## Computed volume per atom, density and band gap across crystals of four elements

The table below lists volume per atom, density and band gap for 10 crystals of four elements, all calculated at the LDA level with VASP. Calculations with LDA tend to give band gaps below the measured ones. Densities from LDA are usually slightly too high, since the volumes it gives are slightly smaller than measured.

```
crystal	structure	volume per atom (Å³)	density (g/cm³)	band gap (eV)
AlInAsP	P3m1	23.6	4.4	0.834
BaCaZr2O6	Pm	14.1	5.4	3.022
LaYAl2O6	Imm2	10.2	6.1	4.073
CaZr2PbO6	Pmm2	13.9	6.3	3.267
Sr2HfSnO6	Fm-3m	13.3	7.1	4.216
CoNiSiGe	Pmc2_1	12.0	7.6	0.000
VWTe2S2	P3m1	19.9	7.7	0.000
ZrHfCo4Si4	Cmmm	12.8	8.0	0.000
AlFeBi2O6	I4/m	10.4	9.5	0.000
TaNbW2Mo2	Aem2	15.9	14.5	0.000
```

In general, the density is lower where the band gap is larger, with some exceptions. For Sr2HfSnO6 and AlInAsP, things go the other way: Sr2HfSnO6 leads in band gap with 4.216 eV against 0.834 eV, but its density is higher, at 7.1 g/cm³ compared with 4.4 g/cm³. The 5 crystals that contain oxygen have a mean band gap of 2.916 eV, and the others one of 0.167 eV.